## Table of maximum zone-centre phonon frequency without LO shift, density and minimum optical phonon frequency for crystals that contain nitrogen

For 12 crystals that contain nitrogen, the maximum zone-centre phonon frequency without LO shift, density and minimum optical phonon frequency were calculated with PET-OMat-S using UPET, and the results are given in the following table.

| crystal | structure | max. phonon at Γ, no LO shift (cm⁻¹) | density (g/cm³) | min. optical phonon at Γ (cm⁻¹) |
|---|---|---|---|---|
| TaWCN | Pmm2 | 689.7 | 14.98 | 171.3 |
| Ta5VC3N3 | Imm2 | 756.5 | 12.33 | 117.1 |
| Sr2NCl | R-3m | 364.9 | 3.96 | 101.3 |
| ScGa5N6 | P-4m2 | 698.6 | 5.40 | 86.5 |
| Co2NCl | P3m1 | 585.7 | 5.39 | 85.8 |
| Na4BN2Cl | P4/mmm | 1603.5 | 1.32 | 82.8 |
| AlIn2P2N | P3m1 | 482.2 | 4.39 | 61.1 |
| Hf2MoN3 | Immm | 520.5 | 12.23 | -133.5 |
| YScGaN3 | Cmmm | 709.9 | 5.51 | -200.0 |
| MgSnN2 | Ima2 | 747.6 | 4.10 | -202.5 |
| YAlGaN3 | Imm2 | 607.1 | 5.65 | -228.3 |
| Y3Sc2BN6 | P2/m | 642.5 | 4.91 | -699.0 |

- Knowing the minimum optical phonon frequency of a crystal in this table gave little indication of its density.
- No crystal in the table exceeded TaWCN in density (14.98 g/cm³), and none fell below Na4BN2Cl (1.32 g/cm³).
- The 3 crystals that contain chlorine had a mean density of 3.56 g/cm³, compared with 7.72 g/cm³ for the others.

A negative number in this table denoted an imaginary phonon frequency. Its presence indicated that the crystal was not stable in the structure considered. It should be kept in mind that calculations of this kind did not establish that each crystal could be prepared, and some existed only in theory.